Calculated maximum shift of a host atom and defect formation energy of sulfur interstitials in crystals that contain sulfur

Listed below are 6 sulfur interstitials in crystals that contain sulfur, each with its maximum shift of a host atom and defect formation energy, all calculated with SevenNet-0 as implemented in SevenNet 0.13.0.

| crystal | crystal structure | defect | max. shift of a host atom (Å) | defect formation energy (eV) |
|---|---|---|---|---|
| NaLi3S2 | Fd-3m | S interstitial, cell of 25 atoms | 0.1 | 1.72 |
| KCrS2 | R-3m | S interstitial, cell of 29 atoms | 0.7 | 1.27 |
| CdS | I-4m2 | S interstitial, −0.5% biaxial strain in the (001) plane, cell of 33 atoms | 1.1 | 1.21 |
| CoSbS | P2_13 | S interstitial, cell of 25 atoms | 1.5 | 1.12 |
| Cd2SeS | Cm | S interstitial, cell of 37 atoms | 1.1 | 0.99 |
| Cd3Hg2SeS4 | R3m | S interstitial, cell of 31 atoms | 1.4 | 0.95 |

The S interstitial in NaLi3S2 stands at the upper end of the range, with a defect formation energy of 1.72 eV, and the S interstitial in Cd3Hg2SeS4 at the lower end, with 0.95 eV. The table shows a broad inverse tendency: where the defect formation energy is higher, the maximum shift of a host atom is usually smaller. The S interstitial in CoSbS departs from this tendency. Its defect formation energy is higher than that of the S interstitial in Cd2SeS (1.12 eV against 0.99 eV), yet its maximum shift of a host atom is larger (1.5 Å against 1.1 Å). The mean defect formation energy is 1.05 eV among the 3 crystals that contain cadmium and 1.37 eV among those that do not.